Mean nearest-neighbour distance and band gap across crystals of four elements

The table below lists the mean nearest-neighbour distance and band gap of 10 crystals of four elements, all calculated with PBE in Quantum ESPRESSO.

\begin{tabular}{lrr}
\hline
crystal & mean nearest-neighbour distance (Å) & band gap (eV) \\
\hline
CsKNa2Au4 (Pmmm) & 3.19 & 0.0 \\
ZnAlCuAs2 (Pmmm) & 2.57 & 0.0 \\
CsTlPb2F6 (R3) & 2.51 & 3.5 \\
Ga2InAsP2 (I-4m2) & 2.45 & 0.5 \\
MgCu2SiSe4 (P-3m1) & 2.34 & 0.0 \\
Ba2NbBiO6 (P4/mmm) & 2.27 & 0.0 \\
RbZr2BiO6 (P4/mmm) & 2.24 & 2.0 \\
Sr2HfTiO6 (Fm-3m) & 2.16 & 2.5 \\
TiTa2CN2 (Cm) & 2.09 & 0.0 \\
Mg2Zn2CdO5 (Cm) & 2.01 & 1.1 \\
\hline
\end{tabular}

Sorting by band gap tells little about mean nearest-neighbour distance. The two look unrelated in this set. With PBE, calculated band gaps are typically on the small side compared with measurement.